**Crystals of space group Fmmm: maximum zone-centre phonon frequency without LO shift, volume per atom and longitudinal speed of sound**

For 13 crystals of space group Fmmm, we collect here the maximum zone-centre phonon frequency without LO shift, volume per atom and longitudinal speed of sound as obtained from PET-OMat-S calculations carried out in UPET.

```
crystal       max. phonon at Γ, no LO shift (cm⁻¹)  volume per atom (Å³)  longitudinal speed of sound (km/s)
Rb2Bi3                                       113.0                43.812                               2.087
Ta2NbAl9                                     377.7                16.009                               6.426
Nb3Al7Ru2                                    357.7                15.806                               5.914
ReMo2                                        227.2                15.546                               5.594
Mn2Fe3Pd7                                    225.7                14.555                               4.594
Hf3Co4Ni2Si6                                 509.4                13.411                               5.841
Fe2Pd                                        259.7                13.219                               4.404
Mn7FeNi8                                     266.5                12.274                               5.288
MnFe3Co2Ni2                                  296.6                11.630                               5.490
Co7Ir                                        243.7                11.414                               5.113
Co7Rh                                        253.3                11.385                               5.453
Mn2Fe3Co7                                    283.5                10.512                               4.848
CoRuB                                        518.6                10.124                               6.184
```

At one end of the range stands CoRuB, with a maximum zone-centre phonon frequency without LO shift of 518.6 cm⁻¹, and at the other Rb2Bi3, with 113.0 cm⁻¹. On the whole, the longitudinal speed of sound is higher where the maximum zone-centre phonon frequency without LO shift is higher, although the trend is not strict. Not every pair follows this pattern. Although Mn2Fe3Co7 has a higher maximum zone-centre phonon frequency without LO shift than ReMo2, 283.5 cm⁻¹ versus 227.2 cm⁻¹, its longitudinal speed of sound of 4.848 km/s is lower than that of ReMo2, which is 5.594 km/s.